# Point defects in crystals that contain zinc: maximum atomic spin moment and gap between filled and empty levels

Below are r2SCAN+rVV10 results for 10 point defects in crystals that contain zinc. The calculations were run in VASP and give the maximum atomic spin moment and gap between filled and empty levels of each crystal. Structural relaxation was done separately, using PBEsol.

| crystal | crystal structure | defect | max. spin moment of an atom (μB) | gap between filled and empty levels (eV) |
|---|---|---|---|---|
| ZnCl2 | I-42d | Au-doped, cell of 30 atoms | 0.4 | 0.70 |
| Mg2Zn3O5 | R3m | 11.1% Mn | 4.4 | 0.43 |
| MgZn3O4 | Pm | Ni-doped, cell of 32 atoms | 1.7 | 0.40 |
| Zn3CdSeS3 | R3m | Bi-doped, cell of 32 atoms | 0.4 | 0.33 |
| Zn3Al2S6 | R3 | Ga-doped, cell of 33 atoms | 0.3 | 0.22 |
| MgZnSiO4 | Imma | Cu-doped, cell of 28 atoms | 0.7 | 0.03 |
| Zn3SeS2 | R3 | In-doped, cell of 24 atoms | 0.3 | 0.00 |
| La2ZnNiO6 | R-3 | La-on-Ni antisite, cell of 40 atoms | 0.1 | 0.00 |
| Zn2Al3GaO8 | R-3m | Zn vacancy, cell of 27 atoms | 0.4 | 0.00 |
| ZnCdSiO4 | I2_12_12_1 | Cd vacancy, cell of 27 atoms | 0.2 | 0.00 |

Sorting by maximum atomic spin moment roughly sorts the crystals by gap between filled and empty levels as well. Where the maximum atomic spin moment is larger, the gap between filled and empty levels is usually larger. Compare the Zn vacancy in Zn2Al3GaO8 with Ga-doped Zn3Al2S6. The maximum atomic spin moment is 0.4 μB for the Zn vacancy in Zn2Al3GaO8 and 0.3 μB for Ga-doped Zn3Al2S6. The gap between filled and empty levels, however, is 0.00 eV for the Zn vacancy in Zn2Al3GaO8 and 0.22 eV for Ga-doped Zn3Al2S6, so that of the Zn vacancy in Zn2Al3GaO8 is smaller. The maximum atomic spin moment of Mg2Zn3O5 with 11.1% Mn is the largest in this set, at 4.4 μB. At the other end, the La-on-Ni antisite in La2ZnNiO6 has a maximum atomic spin moment of 0.1 μB.